**Density of states near the Fermi level, mean nearest-neighbour distance, lattice parameter c and formation energy for a set of crystals of space group P4/nmm**

We start with a table of 7 crystals of space group P4/nmm. Its columns show the density of states near the Fermi level, mean nearest-neighbour distance, lattice parameter c and formation energy, each calculated with VASP 6.6.1 at the optPBE-vdW level.

| crystal | DOS within 0.2 eV of the Fermi level (states/eV per atom) | mean nearest-neighbour distance (Å) | c (Å) | formation energy (eV/atom) |
|---|---|---|---|---|
| La2PN | 0.116 | 2.542 | 9.04 | -1.43 |
| La2AsN | 0.112 | 2.576 | 9.17 | -1.48 |
| La2BiN | 0.111 | 2.642 | 9.56 | -1.37 |
| TiCuMo | 0.553 | 2.653 | 8.89 | -0.16 |
| TiCuW | 0.528 | 2.660 | 8.91 | -0.13 |
| TiNbCu | 0.930 | 2.709 | 9.03 | -0.09 |
| TiTaCu | 0.968 | 2.715 | 9.09 | -0.08 |

As a rule, crystals with a higher formation energy also have a higher density of states near the Fermi level, though there are exceptions. Not every pair follows this. The density of states near the Fermi level of La2BiN (0.111 states/eV per atom) is lower than that of La2PN (0.116 states/eV per atom), even though La2BiN has a higher formation energy, -1.37 eV/atom against -1.43 eV/atom.

Among the crystals in the table, 3 contain lanthanum. Their mean density of states near the Fermi level is 0.113 states/eV per atom, whereas the mean for the others is 0.745 states/eV per atom. Of the crystals in the table, TiTaCu has the highest density of states near the Fermi level, at 0.968 states/eV per atom, and La2BiN has the lowest, at 0.111 states/eV per atom.